The table below lists the work function and density of states near the Fermi level of 7 films that contain calcium, calculated with LDA in Quantum ESPRESSO. The relaxation of the structures was carried out with PBEsol, before the calculations reported here.

```
crystal         crystal structure                    film  work function (eV)  DOS within 0.2 eV of the Fermi level (states/eV per atom)
BaCaN(11-20)                    –  7 Å, Ba at the surface                2.08                                                      0.444
CaPd2SbAs(100)                  –  9 Å, Sb at the surface                4.46                                                      0.511
CaSi2(11-20)            CdI2 type                   5.8 Å                4.23                                                      0.488
CaCo2SbAs(101)                  –  7 Å, Sb at the surface                4.64                                                      0.751
CaBi2(001)                   Cmcm                   9.0 Å                3.82                                                      0.439
CaCo2As2(101)                   –  7 Å, As at the surface                4.70                                                      0.579
CaSi(100)                    Cmcm                  11.2 Å                3.67                                                      0.554
```

The density of states near the Fermi level and the work function broadly follow each other in this table: where one is higher, the other is mostly larger. Compare CaSi(100) and CaSi2(11-20): CaSi(100) has a higher density of states near the Fermi level, 0.554 states/eV per atom against 0.488 states/eV per atom, and still its work function of 3.67 eV is smaller than the 4.23 eV of CaSi2(11-20). If we take only the 3 crystals that contain arsenic, the mean work function is 4.60 eV, compared with 3.45 eV for the remaining ones. The work function ranges from 2.08 eV for BaCaN(11-20) to 4.70 eV for CaCo2As2(101).